**Calculated formation energies of crystals that contain gallium**

For 17 crystals that contain gallium, the formation energies given below were calculated with HSE06, using VASP. Values of the mean atomic mass were not calculated but follow from the composition stated in the formula.

| crystal | formation energy (eV/atom) | mean atomic mass (u) |
|---|---|---|
| Al7GaP4N4 (P1) | -0.816 | 27.4 |
| ScGaN2 (P4/nmm) | -1.094 | 35.7 |
| AlGaCu2O4 (P2/m) | -1.834 | 36.0 |
| TaNb3Ga4O16 (C2) | -2.494 | 41.4 |
| Y3Sc2GaN6 (C2/m) | -1.563 | 42.5 |
| BaGa2O4 (P6_322) | -2.333 | 48.7 |
| LaGaO3 (cubic perovskite) | -2.797 | 51.3 |
| Al3GaAg4S8 (C2) | -0.827 | 52.4 |
| Ga2GeS (I-42d) | -0.352 | 61.0 |
| Ga4SbP3 (P6_3mc) | -0.391 | 61.7 |
| Al3Ga2InAs6 (P3m1) | -0.515 | 65.4 |
| Sc2AlGa4InAs8 (Pm) | -0.570 | 69.4 |
| GaCuSe2 (R-3m) | -0.382 | 72.8 |
| AlGa3Ru2 (C2) | -0.646 | 73.0 |
| Ga4SbAs3 (P6_3mc) | -0.388 | 78.2 |
| Nb6AlGa (Pm-3) | -0.262 | 81.8 |
| Ga2CdPbAs4 (I-42m) | -0.230 | 94.8 |

Ga2CdPbAs4 has the highest formation energy in the table, -0.230 eV/atom. The lowest value, -2.797 eV/atom, belongs to LaGaO3. A higher formation energy tends to accompany a higher mean atomic mass, though not in every case.

Contrary to this tendency, the mean atomic mass of Al7GaP4N4 (27.4 u) is lower than that of LaGaO3 (51.3 u), even though the formation energy of Al7GaP4N4 (-0.816 eV/atom) is higher than that of LaGaO3 (-2.797 eV/atom). The mean formation energy is -2.365 eV/atom for the 4 crystals that contain oxygen and -0.618 eV/atom for the rest.